The Fermi velocity, density, volume per atom and density of states near the Fermi level tabulated here were calculated for 7 crystals that contain aluminium. The calculations used PBE and were run in VASP 6.6.1.

| crystal | mean Fermi velocity (×10⁵ m/s) | density (g/cm³) | volume per atom (Å³) | DOS within 0.2 eV of the Fermi level (states/eV per atom) |
|---|---|---|---|---|
| AlRu2Mo (Heusler) | 2.4 | 9.444 | 14.3 | 1.0 |
| ZrHfAlCu (F-43m) | 2.3 | 8.132 | 18.4 | 1.7 |
| TiAlNiRu (P4mm) | 3.6 | 7.174 | 13.6 | 0.4 |
| AlFe3 (Cu3Au type) | 2.9 | 6.644 | 12.2 | 0.5 |
| AlSn (WC type) | 12.1 | 4.765 | 25.4 | 0.4 |
| Al2In (I4/mmm) | 12.2 | 4.631 | 20.2 | 0.4 |
| TiAl2 (Immm) | 3.2 | 3.441 | 16.4 | 1.0 |

Of the crystals listed, Al2In has the highest Fermi velocity, at 12.2 ×10⁵ m/s, and ZrHfAlCu the lowest Fermi velocity, at 2.3 ×10⁵ m/s. The Fermi velocity and the density of states near the Fermi level broadly move in opposite directions: entries whose Fermi velocity is higher mostly have a density of states near the Fermi level that is lower. TiAl2 and AlFe3 illustrate an exception: the Fermi velocity of TiAl2 (3.2 ×10⁵ m/s) is higher than that of AlFe3 (2.9 ×10⁵ m/s), but the density of states near the Fermi level of TiAl2 (1.0 states/eV per atom) is higher than that of AlFe3 (0.5 states/eV per atom).